The 18 crystals of space group P3 in the table were treated with MACE-MPA-0 in MACE 0.3.16, and their mean nearest-neighbour distance, formation energy and density are given as calculated.

<table>
<tr><th>crystal</th><th>mean nearest-neighbour distance (Å)</th><th>formation energy (eV/atom)</th><th>density (g/cm³)</th></tr>
<tr><td>BaLi2MgAsPO8</td><td>1.81</td><td>-2.487</td><td>4.04</td></tr>
<tr><td>HfTiSi2O8</td><td>1.67</td><td>-3.120</td><td>2.76</td></tr>
<tr><td>Si3C</td><td>1.95</td><td>0.222</td><td>2.67</td></tr>
<tr><td>HfSi2CO8</td><td>1.55</td><td>-2.475</td><td>3.39</td></tr>
<tr><td>Hf3GeO8</td><td>1.87</td><td>-3.024</td><td>3.74</td></tr>
<tr><td>SiGe2SnO8</td><td>1.71</td><td>-1.985</td><td>3.06</td></tr>
<tr><td>Pd6SiGe2</td><td>2.50</td><td>-0.586</td><td>9.85</td></tr>
<tr><td>K2SnBiAsS6</td><td>2.60</td><td>-0.616</td><td>3.66</td></tr>
<tr><td>Ti3GeO8</td><td>1.79</td><td>-2.823</td><td>2.17</td></tr>
<tr><td>HfSi2GeO8</td><td>1.67</td><td>-2.768</td><td>3.20</td></tr>
<tr><td>ZrHf2W3N6</td><td>2.12</td><td>-0.793</td><td>12.98</td></tr>
<tr><td>Ta3NbV2N6</td><td>2.03</td><td>-0.956</td><td>10.59</td></tr>
<tr><td>Ta2NbN3</td><td>2.07</td><td>-1.017</td><td>12.20</td></tr>
<tr><td>LiAgI2O6</td><td>1.93</td><td>-0.786</td><td>4.71</td></tr>
<tr><td>RbKAl2Ge2O8</td><td>1.95</td><td>-2.424</td><td>3.26</td></tr>
<tr><td>CaLi2MgAsPO8</td><td>1.77</td><td>-2.453</td><td>3.27</td></tr>
<tr><td>SiGe3O8</td><td>1.70</td><td>-2.064</td><td>2.91</td></tr>
<tr><td>SrLi2MgAsPO8</td><td>1.79</td><td>-2.487</td><td>3.68</td></tr>
</table>

No crystal in the table exceeds K2SnBiAsS6 in mean nearest-neighbour distance, at 2.60 Å, and none falls below HfSi2CO8, at 1.55 Å. Crystals with a larger mean nearest-neighbour distance tend to have a higher formation energy as well.

The trend does not hold for Hf3GeO8 relative to SiGe3O8. The mean nearest-neighbour distance is larger for Hf3GeO8 (1.87 Å) than for SiGe3O8 (1.70 Å), while the formation energy is lower for Hf3GeO8 (-3.024 eV/atom) than for SiGe3O8 (-2.064 eV/atom). Although the mean nearest-neighbour distance is almost equal for the two crystals (1.93 Å for LiAgI2O6, 1.95 Å for RbKAl2Ge2O8), they differ clearly in formation energy (-0.786 eV/atom against -2.424 eV/atom).